The calculations used PBE+D3(BJ) in Quantum ESPRESSO 7.5 and cover 13 films with (11-20) faces. For each, the table gives the minimum direct gap and ionisation energy. Structural relaxation was carried out earlier with a separate method, PBE.

| crystal | crystal structure | film | minimum direct gap (eV) | ionisation energy (eV) |
|---|---|---|---|---|
| Si3PbC4(11-20) | P3m1 | 8.1 Å | 0.32 | 4.2 |
| MgSiN2(11-20) | R3m | 9.3 Å | 1.59 | 4.8 |
| Al2Ga2BiSbP2(11-20) | – | 8 Å, Bi at the surface | 1.07 | 4.8 |
| GaInAsP(11-20) | R3m | 12.4 Å | 0.94 | 5.1 |
| In2AsP(11-20) | R3m | 8.6 Å | 0.98 | 5.1 |
| ZnSnN2(11-20) | R3m | 6.8 Å | 0.30 | 5.2 |
| CdTe(11-20) | wurtzite | 7.0 Å | 1.75 | 5.5 |
| Al4AsP3(11-20) | R3m | 7.9 Å | 1.54 | 5.6 |
| Zn2TeSe(11-20) | P3m1 | 6.3 Å | 2.05 | 5.6 |
| MgZnO2(11-20) | P3m1 | 4.9 Å | 2.21 | 5.7 |
| Na3BrCl2(11-20) | P-6m2 | 4.0 Å | 4.87 | 7.0 |
| Al2O3(11-20) | R-3 | 7.3 Å | 3.55 | 7.3 |
| LiCl(11-20) | wurtzite | 5.9 Å | 5.78 | 7.4 |

Of all crystals listed, LiCl(11-20) has the highest ionisation energy (7.4 eV), while Si3PbC4(11-20) has the lowest ionisation energy (4.2 eV). Crystals with a larger minimum direct gap tend to have a higher ionisation energy as well. MgSiN2(11-20) and ZnSnN2(11-20) run against this tendency. MgSiN2(11-20) has the larger minimum direct gap of the two (1.59 eV against 0.30 eV), yet its ionisation energy is lower (4.8 eV against 5.2 eV).